# Crystals of space group I-4, calculated formation energy, longitudinal speed of sound, volume per atom and shear modulus

In the table, 17 crystals of space group I-4 are given with their formation energy, longitudinal speed of sound, volume per atom and shear modulus, which were obtained from PET-OMAD-S calculations in UPET.

| crystal | formation energy (eV/atom) | longitudinal speed of sound (km/s) | volume per atom (Å³) | shear modulus (GPa) |
|---|---|---|---|---|
| Li2AlBS4 | -1.043 | 6.4 | 17.094 | 24.4 |
| AlGaCu2Se4 | -0.525 | 4.5 | 21.389 | 26.9 |
| Al2HgS4 | -0.846 | 4.1 | 22.100 | 22.6 |
| ZnCuAgSiSe4 | -0.346 | 4.2 | 22.107 | 22.9 |
| Li2AlGaSe4 | -0.968 | 3.9 | 22.942 | 16.8 |
| ZnAlGaSe4 | -0.704 | 4.0 | 23.536 | 26.0 |
| MgZnGe2As4 | -0.169 | 4.5 | 23.540 | 28.0 |
| Cd2SiGeAs4 | -0.076 | 4.3 | 24.373 | 28.7 |
| GaAgSiSe4 | -0.418 | 3.4 | 24.599 | 17.5 |
| ZnCdBi4S8 | -0.427 | 3.6 | 25.611 | 19.6 |
| In2CuAgSe4 | -0.380 | 3.6 | 25.649 | 15.6 |
| NaGaSnS4 | -0.701 | 3.1 | 25.651 | 7.4 |
| InTlTeS4 | -0.224 | 2.5 | 26.023 | 11.8 |
| ZrSnSe4 | -0.577 | 1.9 | 30.303 | 4.1 |
| Ge5SnPb4 | 0.224 | 3.0 | 31.042 | 14.6 |
| AlGaIn2Sb4 | -0.094 | 3.8 | 31.548 | 22.5 |
| GaInHgTe4 | -0.258 | 2.7 | 32.432 | 14.8 |

In general, the shear modulus is higher where the longitudinal speed of sound is higher. An exception is found for Li2AlBS4 and Cd2SiGeAs4: the longitudinal speed of sound of Li2AlBS4 is higher (6.4 km/s against 4.3 km/s), yet its shear modulus is lower (24.4 GPa against 28.7 GPa).